Using MACE 0.3.16 with MACE-MPA-0, the density and mean nearest-neighbour distance were calculated for 13 crystals of three elements, and the table below presents them side by side.

| crystal | density (g/cm³) | mean nearest-neighbour distance (Å) |
|---|---|---|
| MgGaCu2 (I-4m2) | 6.367 | 2.70 |
| CaCO3 (P321) | 2.618 | 1.52 |
| LiAg3O2 (Ibam) | 6.870 | 2.10 |
| ZnSnO3 (P2/c) | 6.595 | 2.02 |
| InSnTe2 (P4/mmm) | 6.329 | 3.17 |
| Ba3PN (Pm-3m) | 4.859 | 2.92 |
| CoWMo2 (C2/m) | 12.286 | 2.61 |
| MgZnO2 (Fd-3m) | 5.106 | 2.14 |
| Nb3Co8Mo (P-4m2) | 9.295 | 2.49 |
| CaTa2O6 (P4_2/mnm) | 7.089 | 2.04 |
| ZnSnO2 (P4/mmm) | 6.498 | 2.30 |
| Zn4CdSe5 (R3m) | 5.121 | 2.50 |
| ZrAlCu2 (Heusler) | 6.693 | 2.70 |

The density does not appear to follow the mean nearest-neighbour distance in any clear way for these crystals. CoWMo2 stands out with a density of 12.286 g/cm³, the highest in the table, while the density of CaCO3, at 2.618 g/cm³, is the lowest. A close similarity in mean nearest-neighbour distance does not guarantee one in density. Nb3Co8Mo (2.49 Å) and Zn4CdSe5 (2.50 Å) are a case in point, with a density of 9.295 g/cm³ and 5.121 g/cm³.